## Calculated minimum direct gap, effective hole mass and effective electron mass for crystals that contain tin

The table below lists the minimum direct gap, effective hole mass and effective electron mass of 7 crystals that contain tin, all calculated with LDA in CP2K 2026.2. Before these calculations, the structures were relaxed with a different method, PBE.

```
crystal     structure  minimum direct gap (eV)  hole mass (mₑ)  electron mass (mₑ)
Si2SnCO8           C2                    2.757             3.1                0.66
Si3GeSn2N8         Pm                    1.993             1.9                0.34
ZnSnO3            R32                    0.992             1.8                0.15
GeSnO4         P2_1/c                    0.478             1.6                0.15
MgSnBi2O6          Cm                    2.841             1.6                0.69
Ge3SnO8          Pmmm                    0.504             1.5                0.16
Mg2SiSnN4         I-4                    2.505             1.0                0.26
```

On the whole, the minimum direct gap goes up with the effective electron mass: where the effective electron mass is larger, the minimum direct gap tends to be larger too. Si3GeSn2N8 and Mg2SiSnN4 go against this. Although Si3GeSn2N8 has the larger effective electron mass of the two, 0.34 mₑ against 0.26 mₑ, its minimum direct gap is smaller, 1.993 eV against 2.505 eV.